A comparison of transverse speed of sound and static permittivity among crystals of space group Cm

The transverse speed of sound and static permittivity shown below for 14 crystals of space group Cm were calculated with PBEsol, with every run done in the unnamed plane-wave code.

```
crystal        transverse speed of sound (km/s)  static relative permittivity
Al2GaAsP2                                  3.65                         11.68
YScAlGaN4                                  3.81                         29.02
ScInN2                                     2.90                         12.89
CaMg2ZnCd2Se6                              1.63                          8.89
Sc2AlIn2N5                                 4.40                         43.39
Al3Ga2InP6                                 3.63                         11.68
NaLi2Sc3N3Cl3                              3.47                         13.71
Sc3AlGaN5                                  5.35                         52.45
Al3GaTe2S4                                 2.37                          8.84
Ca5MgSe6                                   1.35                          6.62
Na2LiSc3N3Cl3                              3.65                         12.51
Al4AsP3                                    4.02                         10.78
CaMg5Se6                                   1.90                          7.22
CuAg2Se3C3N3                               1.55                          6.15
```

In this set, a higher transverse speed of sound generally comes with a higher static permittivity, although the relation is not strict. The trend has exceptions. Al4AsP3 has a higher transverse speed of sound than NaLi2Sc3N3Cl3 (4.02 km/s against 3.47 km/s), yet its static permittivity, 10.78, is lower than that of NaLi2Sc3N3Cl3, 13.71. Among the crystals that contain selenium, 4 in number, the mean transverse speed of sound is 1.61 km/s, against 3.73 km/s among the others. Some of the crystals considered here exist only on paper, and calculations like these do not show which of them can be made.